Mean nearest-neighbour distance and density across crystals that contain beryllium

Here are 9 crystals that contain beryllium with their mean nearest-neighbour distance and density. The values come from PET-OMAD-S+D3(BJ) calculations run in UPET. The values for mean atomic mass follow from the formula alone and weren't calculated.

| crystal | structure | mean atomic mass (u) | mean nearest-neighbour distance (Å) | density (g/cm³) |
|---|---|---|---|---|
| ZnBeCdSe3 | P3m1 | 70.62 | 2.337 | 5.4 |
| BeSnAs2 | I-42d | 69.39 | 2.319 | 5.4 |
| Be2TeSe | P-4m2 | 56.15 | 2.271 | 5.0 |
| Be3CdSe3S | R3m | 51.05 | 2.212 | 4.7 |
| ZnBeS2 | Pmc2_1 | 34.63 | 2.135 | 3.6 |
| BeS | P4_2/mnm | 20.54 | 2.060 | 2.4 |
| BeCl2 | Ibam | 26.64 | 2.016 | 2.1 |
| Be2C | antifluorite | 10.01 | 1.850 | 2.6 |
| BeF2 | Ibam | 15.67 | 1.574 | 2.3 |

ZnBeCdSe3 has the largest mean nearest-neighbour distance in the table (2.337 Å), and BeF2 has the smallest mean nearest-neighbour distance (1.574 Å). There is a general tendency for the mean atomic mass to be higher where the mean nearest-neighbour distance is larger, with some exceptions. It doesn't hold for BeS and BeCl2. With 2.060 Å against 2.016 Å, BeS has the larger mean nearest-neighbour distance of the two, yet its mean atomic mass (20.54 u) is lower than that of BeCl2 (26.64 u).